For 13 lead-doped crystals, I calculated distance to the site's neighbours and change in volume per atom with SevenNet-0+D3(BJ) in SevenNet 0.13.0, and the table collects them.

```
crystal      crystal structure                                                                defect  mean distance to neighbours (Å)  change in volume (%)
AlAgO2                    R-3m                                            Pb-doped, cell of 28 atoms                           2.1773                  6.45
MgAl2C2                  P-3m1                                            Pb-doped, cell of 30 atoms                           2.2841                  4.29
Sc2GaInN4               P2_1/m                                            Pb-doped, cell of 32 atoms                           2.3529                  3.47
NaLiTaNbO6                  R3                                            Pb-doped, cell of 40 atoms                           2.5573                  2.74
GeS2                  P4_2/nmc                                            Pb-doped, cell of 54 atoms                           2.5380                  2.19
AlN                        R3m  Pb-doped, +2.25% biaxial strain in the (111) plane, cell of 32 atoms                           2.1837                  1.79
Sc2InN3                  P-3m1                                            Pb-doped, cell of 36 atoms                           2.4410                  1.76
Ga4Se3S                   P3m1                                            Pb-doped, cell of 32 atoms                           2.7176                  1.65
As2Te3                    R-3m                                            Pb-doped, cell of 35 atoms                           3.1159                  1.57
Cs2CuAuO2                 C2/m                                            Pb-doped, cell of 36 atoms                           2.2364                  1.37
Sb4SeS5                     Cm                                            Pb-doped, cell of 30 atoms                           2.9530                  0.85
Bi3SbTe3Se3                 Cm                                            Pb-doped, cell of 30 atoms                           3.1261                  0.19
Bi3SbTe5Se                  P1                                            Pb-doped, cell of 30 atoms                           3.1640                  0.09
```

There is a tendency for change in volume per atom and distance to the site's neighbours to move in opposite directions: where the change in volume per atom is larger, the distance to the site's neighbours is usually smaller. Compare Pb-doped NaLiTaNbO6 with Pb-doped Cs2CuAuO2: Pb-doped NaLiTaNbO6 has the larger change in volume per atom, 2.74 % against 1.37 %, while its distance to the site's neighbours of 2.5573 Å is larger than the 2.2364 Å of Pb-doped Cs2CuAuO2. Pb-doped AlAgO2 has the largest change in volume per atom here (6.45 %), and Pb-doped Bi3SbTe5Se the smallest (0.09 %). For the 3 entries that contain aluminium, the mean change in volume per atom comes to 4.18 %. The remaining crystals average 1.59 %.